The table lists 15 crystals that contain gallium with their volume per atom and band gap, calculated with PBE in SIESTA. The mean atomic mass is not a calculated result. It follows from the formula.

```
crystal,structure,volume per atom (Å³),mean atomic mass (u),band gap (eV)
Ga5Sb4P,R3m,28.680,86.7,0.000
Al2Ga3Sb2As3,I-4m2,26.613,73.1,0.194
CaZrGa2Pb2,Amm2,25.690,114.2,0.000
AlGa4InAs6,Cm,24.980,72.5,0.167
AlGa3SbAsP2,R3m,24.201,61.8,0.000
AlGa4As4P,R3m,23.444,63.7,0.549
Al6GaP7,I-4m2,21.107,32.0,1.588
GaIr2Sb,P-6m2,18.610,144.0,0.000
ZnGaAgPt,F-43m,15.880,109.5,0.000
Ga4AsN3,Pmm2,14.413,49.5,0.000
SrLaGaO4,I4mm,13.775,51.5,3.366
Ga3InN4,P-43m,12.971,47.5,0.830
GaNi3,Cu3Au type,11.608,61.5,0.000
Ga3AlN4,P3m1,11.585,36.5,2.139
MgGa2O4,Imma,10.673,32.5,2.245
```

Averaged over the 4 crystals that contain antimony, the band gap is 0.049 eV. Over the remaining crystals it is 0.989 eV. Crystals with a larger band gap mostly have a lower mean atomic mass. Against the tendency, the mean atomic mass of Al2Ga3Sb2As3 is higher than that of Ga4AsN3 (73.1 u against 49.5 u), although Al2Ga3Sb2As3 has the larger band gap (0.194 eV against 0.000 eV). An exception is also observed between AlGa4InAs6 and GaNi3. With band gap values of 0.167 eV and 0.000 eV, the larger band gap belongs to AlGa4InAs6. However, the mean atomic mass of AlGa4InAs6 (72.5 u) is higher than that of GaNi3 (61.5 u).

It should be kept in mind that PBE usually gives band gaps smaller than those measured.